# A comparison of crystals of space group R3m by density, formation energy, mean nearest-neighbour distance and minimum direct gap

This table contains 20 crystals of space group R3m together with their density, formation energy, mean nearest-neighbour distance and minimum direct gap. None of the values were taken from elsewhere, since I calculated all of them with AM05 in SIESTA 5.4.2.

| crystal | density (g/cm³) | formation energy (eV/atom) | mean nearest-neighbour distance (Å) | minimum direct gap (eV) |
|---|---|---|---|---|
| Ti3GeO8 | 2.03 | −2.675 | 1.78 | 3.546 |
| CsS3Cl | 2.16 | −0.496 | 2.54 | 1.547 |
| GeSn3O8 | 2.82 | −1.075 | 1.85 | 1.108 |
| CsSe3Cl | 3.12 | −0.492 | 2.69 | 0.979 |
| Hf3GeO8 | 3.71 | −2.842 | 1.85 | 5.114 |
| SiGe | 3.83 | 0.018 | 2.41 | 0.650 |
| Mg3ZnTe3Se | 4.07 | −0.752 | 2.66 | 1.945 |
| Mg2Zn3Se5 | 4.28 | −0.815 | 2.50 | 1.649 |
| Mg3Cd4Se5S2 | 4.32 | −0.861 | 2.57 | 1.083 |
| Mg3ZnO4 | 4.33 | −2.361 | 2.12 | 2.523 |
| Zn3Cd2S5 | 4.40 | −0.613 | 2.38 | 1.601 |
| MgZnTe2 | 4.54 | −0.520 | 2.70 | 1.456 |
| MgHgS2 | 4.89 | −0.784 | 2.49 | 0.927 |
| Cd2SeS | 5.14 | −0.585 | 2.57 | 0.802 |
| NaBiSeS | 5.55 | −0.777 | 2.90 | 1.527 |
| ScInCdO4 | 5.75 | −2.114 | 2.12 | 1.303 |
| ZnCd3Te3Se | 5.77 | −0.335 | 2.67 | 0.532 |
| ZnPbTe2 | 5.94 | −0.180 | 2.78 | 1.525 |
| CdSnPb2Se4 | 7.40 | −0.534 | 2.97 | 0.316 |
| PbTiO3 | 8.13 | −2.392 | 2.01 | 2.273 |

When I compared the mean nearest-neighbour distance with the formation energy, a larger mean nearest-neighbour distance was most of the time linked to a higher formation energy. An example that breaks the pattern is NaBiSeS compared with SiGe. Its mean nearest-neighbour distance (2.90 Å) is larger than that of SiGe (2.41 Å), and still its formation energy (−0.777 eV/atom) is lower than the 0.018 eV/atom of SiGe.

Mg3Cd4Se5S2 and Zn3Cd2S5 also do not follow the pattern. With 2.57 Å, Mg3Cd4Se5S2 has the larger mean nearest-neighbour distance of the two (Zn3Cd2S5 has 2.38 Å), but its formation energy is lower: −0.861 eV/atom for Mg3Cd4Se5S2 and −0.613 eV/atom for Zn3Cd2S5. I found the largest mean nearest-neighbour distance for CdSnPb2Se4, at 2.97 Å, while the smallest belongs to Ti3GeO8, at 1.78 Å.